Results for crystals of four elements: density and volume per atom

Here we collect density and volume per atom of 10 crystals of four elements, each value calculated with MACE-MPA-0 using MACE.

```json
[
  {"crystal": "Ga4InAs2P3", "structure": "R3m", "density (g/cm³)": 4.574, "volume per atom (Å³)": 23.10},
  {"crystal": "ZnCd2SeS2", "structure": "I-4m2", "density (g/cm³)": 4.759, "volume per atom (Å³)": 25.20},
  {"crystal": "KBa3Ru2O9", "structure": "P6_3/mmc", "density (g/cm³)": 4.966, "volume per atom (Å³)": 17.77},
  {"crystal": "Co3NiRuSi10", "structure": "Cm", "density (g/cm³)": 5.071, "volume per atom (Å³)": 13.48},
  {"crystal": "MgZn2Hg2S5", "structure": "Imm2", "density (g/cm³)": 5.099, "volume per atom (Å³)": 23.34},
  {"crystal": "TaNbAl2O8", "structure": "Immm", "density (g/cm³)": 5.916, "volume per atom (Å³)": 10.66},
  {"crystal": "AgMo2BiO8", "structure": "I-4", "density (g/cm³)": 6.271, "volume per atom (Å³)": 14.05},
  {"crystal": "ScVMnCo", "structure": "P4mm", "density (g/cm³)": 6.421, "volume per atom (Å³)": 13.56},
  {"crystal": "HfTi2MoN4", "structure": "P4/mmm", "density (g/cm³)": 8.480, "volume per atom (Å³)": 10.43},
  {"crystal": "Ti2TaNbCo8", "structure": "R3m", "density (g/cm³)": 9.227, "volume per atom (Å³)": 12.61}
]
```

The table shows the volume per atom mostly running against the density: higher density, smaller volume per atom. Compare MgZn2Hg2S5 with KBa3Ru2O9: the density of MgZn2Hg2S5 is higher (5.099 g/cm³ against 4.966 g/cm³), and still its volume per atom is larger, at 23.34 Å³ against 17.77 Å³. A close match in density (5.071 g/cm³ for Co3NiRuSi10, 5.099 g/cm³ for MgZn2Hg2S5) goes with a clear difference in volume per atom (13.48 Å³ against 23.34 Å³).